### The Fermi velocity and density of crystals that contain hafnium

For 9 crystals that contain hafnium, the Fermi velocity and density were calculated with LDA using GPAW, and the results are collected in the following table.

| crystal | structure | mean Fermi velocity (×10⁵ m/s) | density (g/cm³) |
|---|---|---|---|
| ZrHfGe2 | P4/mmm | 4.26 | 9.0 |
| HfTaC | P3m1 | 3.06 | 14.4 |
| HfRh | CsCl type | 5.78 | 14.2 |
| YHfC2 | R-3m | 6.06 | 8.9 |
| HfNi2Sn | Heusler | 4.16 | 11.9 |
| HfMoC2 | P-3m1 | 3.30 | 10.9 |
| HfSiGe2 | P-4m2 | 3.11 | 6.2 |
| HfCrN2 | P-6m2 | 1.68 | 11.2 |
| HfInCu2 | Heusler | 7.40 | 11.5 |

The Fermi velocity and the density do not appear to be related in any consistent way for these crystals. The two ends of the range in density are marked by HfTaC, with 14.4 g/cm³, and by HfSiGe2, with 6.2 g/cm³. Comparing HfTaC with HfSiGe2 is instructive here: their Fermi velocity differs only slightly, 3.06 ×10⁵ m/s against 3.11 ×10⁵ m/s, while their density is clearly different, 14.4 g/cm³ against 6.2 g/cm³.